Here we look at 8 crystals that contain zirconium. For each one, the table gives the Fermi velocity and transverse speed of sound as calculated with PBEsol using GPAW 26.7.0.

```
crystal    structure  mean Fermi velocity (×10⁵ m/s)  transverse speed of sound (km/s)
ZrAl3     Cu3Au type                           7.169                              4.11
ZrTiN2          R-3m                           6.914                              5.11
ZrWN            P3m1                           6.337                              3.27
ZrIr3     Cu3Au type                           5.238                              3.03
ZrVC2         P4/mmm                           4.070                              5.35
ZrHfSiGe      P4/mmm                           4.046                              2.46
ZrV        CsCl type                           3.514                              2.11
ZrCo3     Cu3Au type                           2.475                              2.99
```

As a general pattern, the transverse speed of sound tends to be higher where the Fermi velocity is higher. Some crystals may not follow it. Exceptions do occur, such as ZrAl3 compared with ZrVC2. With 7.169 ×10⁵ m/s against 4.070 ×10⁵ m/s, ZrAl3 has the higher Fermi velocity, but its transverse speed of sound (4.11 km/s) is lower than that of ZrVC2 (5.35 km/s). Two crystals, ZrVC2 and ZrHfSiGe, have nearly equal Fermi velocity (4.070 ×10⁵ m/s, 4.046 ×10⁵ m/s). Their transverse speed of sound, on the other hand, is clearly different: 5.35 km/s compared with 2.46 km/s.